**Computed gap between filled and empty levels and maximum atomic spin moment in tin-doped crystals**

All gap between filled and empty levels and maximum atomic spin moment values in the following table come from HSE06 calculations in VASP 6.6.1. The table covers 14 tin-doped crystals. I took crystal structures that had already been relaxed with r2SCAN.

```
crystal      crystal structure                             defect  gap between filled and empty levels (eV)  max. spin moment of an atom (μB)
NbPO5                   P4/nmm         Sn-doped, cell of 28 atoms                                       1.5                              0.74
YAlO3                     Pnma         Sn-doped, cell of 40 atoms                                       1.2                              0.40
CdTe               zinc blende         Sn-doped, cell of 32 atoms                                       1.1                              0.47
SrAlGaS4                P4/nbm         Sn-doped, cell of 28 atoms                                       0.9                              0.21
MgGeP2                   I-42d         Sn-doped, cell of 32 atoms                                       0.9                              0.32
AlIn3Se4                     –  Sn-doped, sheet, cell of 24 atoms                                       0.8                              0.16
YTaO4                     P2/c         Sn-doped, cell of 24 atoms                                       0.3                              0.31
Al5In2As4P3                R3m         Sn-doped, cell of 42 atoms                                       0.2                              0.23
AlInAsP                   P3m1         Sn-doped, cell of 36 atoms                                       0.1                              0.19
AlCuSe2                  I-42d         Sn-doped, cell of 32 atoms                                       0.0                              0.00
CdSiP2                   I-42d         Sn-doped, cell of 32 atoms                                       0.0                              0.00
Na4HgP2                   R-3m         Sn-doped, cell of 28 atoms                                       0.0                              0.39
KNbO3                     Amm2         Sn-doped, cell of 40 atoms                                       0.0                              0.07
Ba3Nb2O8                  R-3m         Sn-doped, cell of 26 atoms                                       0.0                              0.30
```

I see a tendency for gap between filled and empty levels and maximum atomic spin moment to go up together, with some exceptions. There are exceptions, such as Sn-doped AlIn3Se4 and Sn-doped Na4HgP2: Sn-doped AlIn3Se4 has the larger gap between filled and empty levels (0.8 eV against 0.0 eV), yet its maximum atomic spin moment is smaller (0.16 μB against 0.39 μB). The same happens with Sn-doped AlInAsP and Sn-doped Ba3Nb2O8. Although the gap between filled and empty levels of Sn-doped AlInAsP is larger than that of Sn-doped Ba3Nb2O8 (0.1 eV and 0.0 eV), the maximum atomic spin moment of Sn-doped AlInAsP is smaller: 0.19 μB compared with 0.30 μB.